We calculated the minimum optical phonon frequency, volume per atom and formation energy of 9 crystals that contain platinum with MACE-MPA-0 in MACE, and the table collects the results.

```
crystal      structure  min. optical phonon at Γ (cm⁻¹)  volume per atom (Å³)  formation energy (eV/atom)
CdPt3       Cu3Au type                             91.4                  16.5                     −0.1760
FeCoNi9Pt         P4mm                             92.2                  11.5                     −0.0436
Co3Pt2Si10        C2/m                             39.5                  14.3                     −0.4643
LiGaAgPt         F-43m                            113.8                  15.5                     −0.4410
Al4NiPt           I422                            132.0                  15.2                     −0.6169
InPt3       Cu3Au type                             87.9                  16.7                     −0.3811
FeNi2Pt           Pmm2                             97.0                  12.5                     −0.1522
Ga2Cd3Pt3         Pmm2                             42.4                  18.4                     −0.2570
Al3NiCuPt         P3m1                             78.2                  13.2                     −0.6244
```

Among these crystals, Co3Pt2Si10 has the lowest minimum optical phonon frequency, 39.5 cm⁻¹, while that of Al4NiPt is highest, 132.0 cm⁻¹. The minimum optical phonon frequency and the volume per atom vary here without a clear connection. The minimum optical phonon frequency is 91.4 cm⁻¹ for CdPt3 and 92.2 cm⁻¹ for FeCoNi9Pt, nearly the same. The volume per atom, however, is 16.5 Å³ for CdPt3 and 11.5 Å³ for FeCoNi9Pt.